## A table of mean nearest-neighbour distance and density for crystals that contain antimony

Below you will find 13 crystals that contain antimony. Their mean nearest-neighbour distance and density were calculated with PET-MAD-S 1.6+D3(BJ), and UPET was the program used. Keep in mind that the mean atomic mass needs no calculation of this kind, since the formula already fixes it.

| crystal | structure | mean atomic mass (u) | mean nearest-neighbour distance (Å) | density (g/cm³) |
|---|---|---|---|---|
| CsK2Sb | Heusler | 83.22 | 3.6787 | 3.61 |
| Bi5SbTe9 | Cm | 154.34 | 3.0607 | 7.39 |
| BiSb3Te6 | R3m | 133.99 | 3.0399 | 6.67 |
| BiSbTeSe2 | P2/m | 123.26 | 2.8845 | 6.89 |
| SbAsTe2Se | R3m | 106.17 | 2.8800 | 6.15 |
| Sb2TeSeS | R3m | 96.43 | 2.8493 | 5.76 |
| ScSb3Te4Se2 | Pm | 107.86 | 2.8076 | 5.89 |
| Bi3SbTe3S3 | Cm | 122.77 | 2.8059 | 6.76 |
| Sb2SeSI2 | Pmc2_1 | 101.39 | 2.7420 | 5.43 |
| AlIn2SbAs2 | Imm2 | 88.04 | 2.5879 | 5.19 |
| AlIn4Sb2P3 | R3m | 82.27 | 2.5393 | 4.93 |
| Al2SbP | P3m1 | 51.67 | 2.4488 | 3.51 |
| InB5Sb3N3 | C2 | 48.01 | 1.7178 | 4.31 |

One trend stands out: when the mean nearest-neighbour distance is larger, the mean atomic mass is in most cases higher too. Looking closely, CsK2Sb and Bi3SbTe3S3 do not fit the pattern. The mean nearest-neighbour distance is 3.6787 Å for CsK2Sb and 2.8059 Å for Bi3SbTe3S3, while the mean atomic mass is 83.22 u for CsK2Sb and 122.77 u for Bi3SbTe3S3, so the mean atomic mass of CsK2Sb is lower. Among these crystals, CsK2Sb has the largest mean nearest-neighbour distance (3.6787 Å). The smallest value, 1.7178 Å, is found for InB5Sb3N3.